**Calculated minimum optical phonon frequency and maximum zone-centre phonon frequency without LO shift of crystals that contain indium**

UPET calculations with PET-OMat-S+D3(BJ) provided the minimum optical phonon frequency and maximum zone-centre phonon frequency without LO shift of the 14 crystals that contain indium in the table. The mean atomic mass given in the table derives from the formula alone.

\begin{tabular}{lrrrr}
\hline
crystal & structure & min. optical phonon at Γ (cm⁻¹) & mean atomic mass (u) & max. phonon at Γ, no LO shift (cm⁻¹) \\
\hline
GaIn2Sb3 & P3m1 & 25.9 & 110.8 & 202.93 \\
AlIn4As5 & I-4m2 & 42.5 & 86.1 & 340.93 \\
InBiS3 & R3m & 45.6 & 84.0 & 283.72 \\
InAuCl4 & R-3m & -104.3 & 75.6 & 413.61 \\
AlInAs2 & R3m & 46.6 & 72.9 & 347.78 \\
InAgCl4 & R-3m & -99.3 & 60.7 & 346.58 \\
CuInS2 & P-4m2 & 58.9 & 60.6 & 305.83 \\
Al2InBAs4 & Pm & 58.5 & 59.9 & 563.83 \\
NbInC2 & P6\_3mc & 49.0 & 57.9 & 824.25 \\
InCuO2 & R-3m & 124.2 & 52.6 & 645.84 \\
Y3Sc2InN6 & P2/m & 100.0 & 46.3 & 624.08 \\
V3In3N8 & P-6 & -151.6 & 43.5 & 897.88 \\
AlInCu2O4 & R-3m & 43.8 & 41.6 & 737.71 \\
Sc5InN6 & P4/mmm & 101.6 & 35.3 & 638.34 \\
\hline
\end{tabular}

In general, the mean atomic mass is lower where the maximum zone-centre phonon frequency without LO shift is higher. InAuCl4 and CuInS2 are one exception. InAuCl4 has the higher maximum zone-centre phonon frequency without LO shift of the two, 413.61 cm⁻¹ compared with 305.83 cm⁻¹, while its mean atomic mass, 75.6 u, is higher than that of CuInS2, 60.6 u. Where a phonon frequency in the table is negative, the frequency is imaginary. This signifies that the structure is not stable in the form shown. Such results leave open whether every crystal listed can be synthesized. Several are hypothetical structures.